# The formation energy and minimum direct gap of crystals of space group Pm-3m that contain oxygen

For 6 crystals of space group Pm-3m that contain oxygen I calculated the formation energy and minimum direct gap with PBE, using CP2K, and the following table sets out the results. I have included the mean atomic mass, but it was not calculated in the same sense as the other columns. It comes from the formula alone.

```
crystal      mean atomic mass (u)  formation energy (eV/atom)  minimum direct gap (eV)
Na3AuO                       56.4                       -0.82                      1.0
Li8Te3O                      37.9                       -1.07                      1.5
Sr7CaTi8O24                  35.5                       -3.15                      1.8
Li8Se3O                      25.7                       -1.29                      2.5
Li8S3O                       14.0                       -1.39                      3.1
Sr7CaHf8O24                  61.6                       -3.41                      3.7
```

The minimum direct gap ranges from 1.0 eV for Na3AuO up to 3.7 eV for Sr7CaHf8O24. As a rough rule, the higher the formation energy, the smaller the minimum direct gap, with some exceptions. Compare Li8Se3O and Sr7CaTi8O24. The formation energy is -1.29 eV/atom for Li8Se3O and -3.15 eV/atom for Sr7CaTi8O24, the minimum direct gap 2.5 eV and 1.8 eV. Here the crystal with the higher formation energy has the larger minimum direct gap, contrary to the trend. Consider Li8S3O 3.1 eV, Li8Se3O 2.5 eV, Li8Te3O 1.5 eV. Each step replaces an element by the next one down the same group, and each step lowers the minimum direct gap.